**Crystals that contain lead: band gaps**

Below are 9 crystals that contain lead. The columns give their band gaps. These values come from MS2 calculations in VASP 6.6.1. A separate relaxation with PBEsol gave the crystal structures. The column for mean atomic mass needs no calculation. It follows directly from the formula.

<table>
<tr><th>crystal</th><th>structure</th><th>mean atomic mass (u)</th><th>band gap (eV)</th></tr>
<tr><td>AgPb4</td><td>Ccce</td><td>187</td><td>0.000</td></tr>
<tr><td>BaSn2PbO6</td><td>I4mm</td><td>68</td><td>1.535</td></tr>
<tr><td>SnPbF4</td><td>R-3m</td><td>67</td><td>3.285</td></tr>
<tr><td>CsKPbO3</td><td>P2_1/m</td><td>71</td><td>1.780</td></tr>
<tr><td>TiVCu3Pb3</td><td>P4mm</td><td>114</td><td>0.000</td></tr>
<tr><td>WPbO4</td><td>I4_1/a</td><td>76</td><td>3.142</td></tr>
<tr><td>LaFe2Pb2</td><td>I4/mmm</td><td>133</td><td>0.000</td></tr>
<tr><td>BaHf2PbO6</td><td>P4/mmm</td><td>80</td><td>3.603</td></tr>
<tr><td>AgAuPb8</td><td>C222</td><td>196</td><td>0.000</td></tr>
</table>

BaSn2PbO6 has a mean atomic mass of 68 u, and SnPbF4 one of 67 u. These are nearly equal. The band gap is 1.535 eV for BaSn2PbO6 but 3.285 eV for SnPbF4. Crystals with a higher mean atomic mass mostly have a smaller band gap. This is a tendency, not a strict rule. An exception: BaHf2PbO6 has a mean atomic mass of 80 u, above the 68 u of BaSn2PbO6. Its band gap, 3.603 eV, is larger than the 1.535 eV of BaSn2PbO6. Consider the 4 crystals that contain oxygen. On average their band gap is 2.515 eV. The other crystals average 0.657 eV.